**Band gap, volume per atom and effective hole mass of crystals of space group Cm**

Below are the band gap, volume per atom and effective hole mass of 16 crystals of space group Cm. They come from PBE+D3(BJ) calculations in VASP. The column for mean atomic mass is derived from the formula rather than calculated.

```
crystal       mean atomic mass (u)  band gap (eV)  volume per atom (Å³)  hole mass (mₑ)
MoTeSe                         101            0.5                 21.99            1.46
W2Mo2Se5S3                      88            0.8                 18.85            0.82
W2MoTeS5                        84            0.8                 18.64            0.82
WMo2Se2S4                       74            0.8                 18.10            0.74
Sc2Sb2Te3Se3                    95            0.8                 27.51            0.68
ZrHf2SeS5                       76            0.7                 22.10            0.64
InBi2SbSe6                     113            0.4                 27.07            0.47
Ga2InBN4                        40            1.1                 10.95            0.42
Al2GaSe2S                       52            1.2                 23.47            0.41
Y2Bi2Te3Se3                    122            0.9                 30.41            0.38
Sc4Bi2Te8Se                    113            0.5                 29.89            0.34
Al2GaInTeSe3                    75            1.0                 27.10            0.29
Bi4TeSe2S3                     122            0.5                 27.73            0.26
Bi3SbTe3SeS2                   127            0.5                 29.76            0.22
In6Te5S                        113            0.3                 29.62            0.21
Ga8TeSe6S                       74            0.7                 24.71            0.21
```

For the 4 crystals that contain molybdenum, the effective hole mass averages 0.96 mₑ. The remaining crystals average 0.38 mₑ. A trend links the two properties. When the effective hole mass is larger, the volume per atom is usually smaller. Compare Y2Bi2Te3Se3 with Ga8TeSe6S. The effective hole mass of Y2Bi2Te3Se3 is larger, at 0.38 mₑ against 0.21 mₑ. But its volume per atom is larger, at 30.41 Å³ against 24.71 Å³.